The table lists the minimum direct gap and lattice parameter a of 11 crystals of space group P-43m that contain oxygen, calculated with PBE in Quantum ESPRESSO 7.5.

| crystal | minimum direct gap (eV) | a (Å) |
|---|---|---|
| Cu4SO | 1.170 | 4.6112 |
| KLi7O4 | 4.052 | 4.9693 |
| Hf3TiO8 | 3.487 | 5.0859 |
| NaLi7O4 | 4.442 | 4.7838 |
| Au4SO | 0.887 | 5.0359 |
| MgCd3O4 | 0.466 | 5.0064 |
| Mg3ZnO4 | 2.671 | 4.6094 |
| Li7AgO4 | 2.527 | 4.8628 |
| MgZn3O4 | 1.304 | 4.6157 |
| ZrHf3O8 | 4.456 | 5.1237 |
| Li4SO | 2.986 | 4.7015 |

Within this set of crystals, the lattice parameter a showed no clear dependence on the minimum direct gap. The calculations placed ZrHf3O8 at the top of the range in lattice parameter a, with 5.1237 Å, and Mg3ZnO4 at the bottom, with 4.6094 Å.